I ran MACE-MPA-0 calculations in MACE for 11 crystals of space group P4mm, and the table collects their minimum optical phonon frequency, formation energy, density and maximum zone-centre phonon frequency without LO shift.

```
crystal      min. optical phonon at Γ (cm⁻¹)  formation energy (eV/atom)  density (g/cm³)  max. phonon at Γ, no LO shift (cm⁻¹)
Al3CoNiRu                              123.4                     -0.6464            6.654                                   341
TiNbCr2N2                              120.4                     -0.9596            6.915                                   537
NbAlCoCu                               111.2                     -0.2573            7.503                                   298
YSc4InN6                                98.3                     -1.5071            5.215                                   601
YTaCu2Si4                               96.8                     -0.3510            6.673                                   325
Mn3Zn2Cr3C2                             95.2                     -0.0113            6.824                                   638
Ta4CBr                                  38.8                     -0.0933           13.276                                   550
NaHf2BiO6                              -31.9                     -2.8063            7.928                                   764
ZrRuPb2O6                              -47.9                     -1.8181            8.287                                   717
ZrSnO3                                 -93.8                     -2.5353            5.633                                   575
YSc4GaN6                              -197.5                     -1.5242            4.861                                   596
```

I see no clear relation between density and formation energy in this table. For the crystals that contain yttrium, 3 in all, the density averages 5.583 g/cm³. For the remaining ones it averages 7.878 g/cm³. A word on reading the table: negative values are imaginary frequencies, and a structure that has one is not stable in this form.